**Crystals of three elements, with computed density and mean nearest-neighbour distance**

Calculations with PET-MAD-S 1.6 in UPET were carried out for 14 crystals of three elements, and the resulting density and mean nearest-neighbour distance are tabulated below. The column of mean atomic masses was derived from the formulas, not from the calculations.

| crystal | structure | mean atomic mass (u) | density (g/cm³) | mean nearest-neighbour distance (Å) |
|---|---|---|---|---|
| Li2CuN | P3m1 | 22.9 | 3.54 | 1.9929 |
| Al3InC3 | P-6m2 | 33.1 | 4.01 | 2.0215 |
| Cs2BrF | R-3m | 91.2 | 4.20 | 3.2059 |
| YAl3Sb4 | Pmm2 | 82.1 | 4.50 | 2.7316 |
| WS2O | P6/mmm | 66.0 | 4.91 | 2.1186 |
| NaHgH3 | cubic perovskite | 45.3 | 6.08 | 2.1411 |
| YNi2P2 | I4/mmm | 53.6 | 6.38 | 2.4003 |
| GePb3C6 | Cm | 76.6 | 7.48 | 1.8114 |
| CuAuGe2 | P-3m1 | 101.4 | 9.73 | 2.5388 |
| Hf5SiN8 | R-3m | 73.8 | 9.95 | 2.0380 |
| Nb4WMo3 | P4/mmm | 105.4 | 10.36 | 2.7925 |
| TaVGe | P3m1 | 101.5 | 10.44 | 2.5737 |
| Nb6AuIr | Pm-3 | 118.3 | 11.27 | 2.6482 |
| Ta3NbC4 | Pmmm | 85.5 | 12.74 | 2.2235 |

At one end of the range lies Cs2BrF, whose mean nearest-neighbour distance of 3.2059 Å is the largest in the table. At the other end lies GePb3C6, with 1.8114 Å. A tendency can be seen in the table: where the mean nearest-neighbour distance is larger, the mean atomic mass is usually higher too.

If NaHgH3 is compared with GePb3C6, the tendency is seen to be reversed. The mean nearest-neighbour distance of NaHgH3 (2.1411 Å) is larger than that of GePb3C6 (1.8114 Å), whereas its mean atomic mass (45.3 u) is lower than that of GePb3C6 (76.6 u). Another case of this kind is found when Cs2BrF is compared with Nb6AuIr. The larger mean nearest-neighbour distance belongs to Cs2BrF (3.2059 Å versus 2.6482 Å), but a mean atomic mass of 91.2 u is obtained for it, which is lower than the 118.3 u of Nb6AuIr. With mean nearest-neighbour distance values of 2.0215 Å and 2.0380 Å, Al3InC3 and Hf5SiN8 are nearly matched, but the mean atomic mass of Al3InC3 (33.1 u) differs clearly from that of Hf5SiN8 (73.8 u).